Volume per atom and density in crystals of two elements

For 11 crystals of two elements, volume per atom and density were calculated with CHGNet 0.3.0, using the chgnet package. The table gives the results. Mean atomic mass is a property of the formula, not a result of these runs.

| crystal | structure | volume per atom (Å³) | mean atomic mass (u) | density (g/cm³) |
|---|---|---|---|---|
| TiAl3 | I4/mmm | 15.96 | 32.2 | 3.350 |
| TiSi | I-4m2 | 16.20 | 38.0 | 3.892 |
| SiSn | P-3m1 | 27.63 | 73.4 | 4.411 |
| ScNi | CsCl type | 15.86 | 51.8 | 5.426 |
| Ta2O5 | I4/mmm | 19.19 | 63.1 | 5.463 |
| CrSb | NiAs type | 20.01 | 86.9 | 7.210 |
| FeAs | Pnma | 13.30 | 65.4 | 8.164 |
| FeCu | R-3m | 11.74 | 59.7 | 8.443 |
| MoB | Cmcm | 10.47 | 53.4 | 8.469 |
| FeNi4 | C2/m | 10.85 | 58.1 | 8.897 |
| V3Ir | Pm-3n | 13.69 | 86.3 | 10.467 |

Crystals with a higher density mostly have a smaller volume per atom. CrSb and TiAl3 go against this. CrSb has the higher density (7.210 g/cm³ against 3.350 g/cm³), yet its volume per atom is larger: 20.01 Å³ against 15.96 Å³. CrSb is denser than TiAl3 even though its volume per atom is larger. The reason is mass: its atoms average 86.9 u against 32.2 u for TiAl3. Density is mean atomic mass over volume per atom, so this accounts for the difference. Also against the tendency: V3Ir has a higher density than FeCu (10.467 g/cm³ and 8.443 g/cm³), while its volume per atom is larger (13.69 Å³ and 11.74 Å³). Why is V3Ir denser than FeCu when its volume per atom is larger? Its mean atomic mass is 86.3 u, against 59.7 u. Density is mean atomic mass divided by volume per atom, so the heavier atoms account for it. Of the crystals listed, 3 contain iron. For them the volume per atom averages 11.96 Å³. The remaining crystals average 17.38 Å³.